**Calculated longitudinal speed of sound, elastic constant C11 and formation energy for crystals of space group Im-3m**

The table below gives longitudinal speed of sound, elastic constant C11 and formation energy for 8 crystals of space group Im-3m, all calculated with PBEsol using VASP 6.6.1.

| crystal | longitudinal speed of sound (km/s) | C11 (GPa) | formation energy (eV/atom) |
|---|---|---|---|
| Cs3RbI4 | 2.3 | 25.8 | −1.6788 |
| Cs3RbBr4 | 2.5 | 32.2 | −1.8748 |
| Cs3RbCl4 | 2.9 | 38.8 | −1.9771 |
| In4Pt | 3.6 | 105.6 | −0.0946 |
| Sc4Al3Ru | 6.6 | 136.1 | −0.4976 |
| TiAl3Ni4 | 6.7 | 233.0 | −0.6036 |
| Ta7Ag | 4.2 | 272.9 | 0.1202 |
| Nb3W5 | 5.3 | 451.3 | −0.0660 |

As a rule, the higher the longitudinal speed of sound, the higher the elastic constant C11, although the trend is not strict. One exception is Sc4Al3Ru: its longitudinal speed of sound is higher than that of Ta7Ag (6.6 km/s against 4.2 km/s), yet its elastic constant C11 is lower (136.1 GPa against 272.9 GPa). For the crystals that contain rubidium, 3 in all, the elastic constant C11 averages 32.3 GPa. For the remaining ones it averages 239.8 GPa. The highest elastic constant C11 in the table belongs to Nb3W5 (451.3 GPa), the lowest to Cs3RbI4 (25.8 GPa).